Here we look at 13 crystals that contain carbon. For each one the table gives density, formation energy and volume per atom, calculated with PET-OMat-S using UPET.

```
crystal       structure  density (g/cm³)  formation energy (eV/atom)  volume per atom (Å³)
SiSnPbC            Pmm2             6.12                      0.4003                 24.82
ZrTiWC            P-6m2             9.27                     -0.2212                 15.00
ScGa3C3           P-6m2             4.82                      0.5951                 14.27
Ru3SnC            Pm-3m            10.53                      0.0397                 13.69
Pt4BC            I4/mmm            16.96                      0.4681                 13.11
Mn6Hg2CN         P4/mmm             9.66                     -0.0407                 13.01
Co2SeC           Pmn2_1             7.17                      0.1470                 12.09
Zr3Hf2TiC2N4       Amm2             8.80                     -1.5203                 11.93
Ta5WC2N4             Cm            13.92                     -0.8229                 11.62
Ta2Nb3C5           C2/m            10.25                     -0.5756                 11.36
Nb2CN            P4/mmm             7.82                     -0.7304                 11.25
TiNbCN              R3m             6.53                     -1.0715                 10.61
TiWCN              P3m1            10.38                     -0.7387                 10.31
```

The volume per atom is largest for SiSnPbC (24.82 Å³) and smallest for TiWCN (10.31 Å³). Most crystals with a higher formation energy also have a larger volume per atom. This is a tendency, not a strict rule. Pt4BC and ZrTiWC go against this tendency. Pt4BC has the higher formation energy of the two (0.4681 eV/atom and -0.2212 eV/atom), but its volume per atom of 13.11 Å³ is smaller than that of ZrTiWC, which is 15.00 Å³. Of the crystals in the table, 6 contain nitrogen. These have a mean volume per atom of 11.46 Å³. The other crystals have a mean of 14.91 Å³.